# Table of change in volume per atom and distance to the site's neighbours for point defects in crystals that contain aluminium

This table gives the change in volume per atom and distance to the site's neighbours of 7 point defects in crystals that contain aluminium. The values are results of calculations with r2SCAN in the unnamed code.

| crystal | crystal structure | defect | change in volume (%) | mean distance to neighbours (Å) |
|---|---|---|---|---|
| Al4Ga3P7 | R3m | 3.57% Sn | 1.3 | 2.565 |
| AlPt | P2_13 | Ge-doped, cell of 32 atoms | 0.4 | 2.617 |
| Al2Ru | Fddd | Fe-doped, cell of 48 atoms | -0.5 | 2.612 |
| EuAl2GaAs | P3m1 | Si-doped, cell of 30 atoms | 0.1 | 2.868 |
| AlAs | rock salt | Si-doped, cell of 54 atoms | 0.0 | 2.631 |
| AlIn | P4/mmm | Pb-doped, cell of 32 atoms | 1.3 | 3.204 |
| Al2Ga4AsP5 | Pmm2 | 6.25% Cd | 0.9 | 2.521 |

The table gives no sign of a clear link between the change in volume per atom and the distance to the site's neighbours. Among these crystals, the distance to the site's neighbours of Pb-doped AlIn is largest, namely 3.204 Å. That of Al2Ga4AsP5 with 6.25% Cd is smallest, namely 2.521 Å.